**Density of states near the Fermi level and work function of films with (010) faces**

For 14 films with (010) faces, the density of states near the Fermi level and work function were calculated with PBE+rVV10L using VASP. The results are given in the table. Atomic positions and cell parameters were taken from earlier relaxations with PBE.

| crystal | crystal structure | film | DOS within 0.2 eV of the Fermi level (states/eV per atom) | work function (eV) |
|---|---|---|---|---|
| Hf2TiCN2(010) | Imm2 | 4.5 Å | 0.501 | 2.671 |
| Ca4AgAuSi2(010) | – | 8 Å, Au at the surface | 0.508 | 2.985 |
| Ca4CdAgSi2(010) | – | 8 Å, Cd at the surface | 0.627 | 3.011 |
| Ca2AgSi(010) | – | 8 Å, Ag at the surface | 0.602 | 3.052 |
| Ca4AgHgSi2(010) | – | 8 Å, Hg at the surface | 0.640 | 3.061 |
| Ta2NbC3(010) | Immm | 9.0 Å | 0.298 | 3.611 |
| Mo2AsP(010) | Pmc2_1 | 19.2 Å | 0.645 | 3.644 |
| CuAuSn8(010) | C222 | 17.7 Å | 0.513 | 4.062 |
| TiGe2(010) | Fddd | 8.7 Å | 0.555 | 4.468 |
| Nb2AsP(010) | Imm2 | 6.9 Å | 0.663 | 4.680 |
| TiW(010) | Cmmm | 11.4 Å | 1.451 | 4.687 |
| Ni2SiGe(010) | P2_1/m | 6.9 Å | 0.463 | 4.716 |
| Pt4SiGe(010) | C2/m | 8.0 Å | 0.529 | 5.102 |
| PtIrO4(010) | Cmmm | 12.9 Å | 0.601 | 6.374 |

The density of states near the Fermi level and the work function show no systematic relation here. With 1.451 states/eV per atom, the density of states near the Fermi level of TiW(010) is the highest in the set. With 0.298 states/eV per atom, that of Ta2NbC3(010) is the lowest.